## Computed formation energy and mean nearest-neighbour distance of crystals of two elements

Listed here are 13 crystals of two elements together with their formation energy and mean nearest-neighbour distance. The calculations used revTPSS as implemented in VASP.

```
crystal,formation energy (eV/atom),mean nearest-neighbour distance (Å)
MgF2 (fluorite),-3.3914,2.139
WO3 (P4/ncc),-1.9671,1.842
PaN (NiAs type),-1.2045,2.476
SnS (rock salt),-0.4655,2.895
SiC (P6_3mc),-0.3689,1.885
Al4Pt (Ccce),-0.3115,2.532
Na3P (ReO3 type),-0.2375,2.757
TaMo (CsCl type),-0.1874,2.776
Al2W (P6_222),0.0089,2.639
GaRu3 (Cu3Au type),0.1209,2.684
SiC (rock salt),0.2610,2.015
SiGe (NiAs type),0.2657,2.601
Ge4C (I-4m2),0.3967,2.256
```

At the top of the range in mean nearest-neighbour distance stands SnS with 2.895 Å. At the bottom stands WO3 with 1.842 Å. Mean nearest-neighbour distance does not follow formation energy in any clear way here. SiC (rock salt) and SiGe have nearly the same formation energy, 0.2610 eV/atom and 0.2657 eV/atom, but clearly different mean nearest-neighbour distances, 2.015 Å and 2.601 Å.